# Calculated maximum shift of a host atom and gap between filled and empty levels of point defects in crystals that contain tellurium

For 10 point defects in crystals that contain tellurium, the table lists the maximum shift of a host atom and gap between filled and empty levels as computed with PBE. I ran all calculations in the unnamed code.

```
crystal   crystal structure                                                                        defect  max. shift of a host atom (Å)  gap between filled and empty levels (eV)
Zn2CdTe3               P3m1                                           Zn-on-Cd antisite, cell of 24 atoms                          0.165                                     0.743
Cd3Te2Se               P3m1                                           Cd-on-Se antisite, cell of 24 atoms                          0.388                                     0.111
Ge4Te3S                  Cm                                              F interstitial, cell of 33 atoms                          0.503                                     0.000
ZrTe5                     –                                           Zr vacancy, sheet, cell of 35 atoms                          0.624                                     0.000
Hg2TeS                P-4m2  Hg-on-Te antisite, −0.5% biaxial strain in the (001) plane, cell of 32 atoms                          0.744                                     0.017
Cd2TeSe               P-4m2                                                  Se vacancy, cell of 31 atoms                          0.767                                     0.965
CdTe               wurtzite                                                  Te vacancy, cell of 35 atoms                          0.768                                     0.988
GaCuTe2               I-42d                                             Te interstitial, cell of 33 atoms                          1.376                                     0.252
ZnCdTe2                 R3m                                             Te interstitial, cell of 29 atoms                          1.393                                     0.615
Bi3SbTe6                  –                             Bi vacancy (site 1 of 3), sheet, cell of 19 atoms                          2.142                                     0.000
```

Among the crystals, 5 contain cadmium. Their mean gap between filled and empty levels is 0.684 eV, compared with 0.054 eV for the others. In these data, knowing the gap between filled and empty levels of a crystal says little about its maximum shift of a host atom.